**Maximum atomic spin moments across a set of crystals that contain lithium**

We have now calculated the maximum atomic spin moments for 7 crystals that contain lithium, using PBE+U in GPAW, and the results are collected in the table. For the geometry, we relied on structures relaxed earlier with PBE. The mean atomic mass is not a calculated result. It follows directly from the formula.

| crystal | mean atomic mass (u) | max. spin moment of an atom (μB) |
|---|---|---|
| LiCuPt2O6 (R32) | 55.7 | 0.000 |
| Li2CuW2O8 (P-1) | 44.1 | 0.758 |
| LiNiF4 (Cmmm) | 23.6 | 2.348 |
| Li2TaMn3O8 (C2/m) | 34.8 | 3.792 |
| Li3NbFe3O8 (R-3m) | 27.3 | 4.041 |
| LiFeC2O6 (R32) | 18.3 | 4.223 |
| LiMnPO4 (Fdd2) | 22.4 | 4.542 |

None of the other crystals reaches the maximum atomic spin moment of LiMnPO4, which is 4.542 μB, and none goes below that of LiCuPt2O6, which is 0.000 μB. On the whole, the maximum atomic spin moment goes down as the mean atomic mass goes up, although some crystals may not fit the trend. A case that breaks the pattern is Li2TaMn3O8 next to LiNiF4. Its mean atomic mass is higher, 34.8 u compared with 23.6 u, and still its maximum atomic spin moment is larger, 3.792 μB compared with 2.348 μB.